### Calculated band gap, formation energy, lattice parameter c and density of crystals of space group C2/c that contain sulfur

Below are 7 crystals of space group C2/c that contain sulfur with their band gap, formation energy, lattice parameter c and density, calculated with PBEsol using the unnamed plane-wave code. Measured band gaps are usually larger than those calculated with PBEsol.

| crystal | band gap (eV) | formation energy (eV/atom) | c (Å) | density (g/cm³) |
|---|---|---|---|---|
| ScPS2 | 0.00 | -0.9333 | 5.96 | 3.067 |
| Mn2ZnS3 | 0.00 | -0.4733 | 6.10 | 4.806 |
| ScAsS2 | 0.00 | -1.0244 | 6.11 | 3.604 |
| ScBiS2 | 0.00 | -1.2915 | 6.29 | 5.525 |
| ScSbS2 | 0.00 | -1.2137 | 6.31 | 4.173 |
| NaMgAlS3 | 2.01 | -1.0773 | 6.74 | 2.304 |
| MgH2SO5 | 5.65 | -1.7679 | 7.53 | 2.570 |

By lattice parameter c, MgH2SO5 comes out on top with 7.53 Å and ScPS2 at the bottom with 5.96 Å. As a rule, a larger lattice parameter c comes with a lower formation energy here, with some exceptions. NaMgAlS3 and ScBiS2 run the other way. The lattice parameter c of NaMgAlS3, at 6.74 Å, is larger than the 6.29 Å of ScBiS2, yet the formation energy of NaMgAlS3 is higher, at -1.0773 eV/atom against -1.2915 eV/atom. The lattice parameter c has no steady trend down the group: ScPS2 5.96 Å, ScAsS2 6.11 Å, ScSbS2 6.31 Å, ScBiS2 6.29 Å.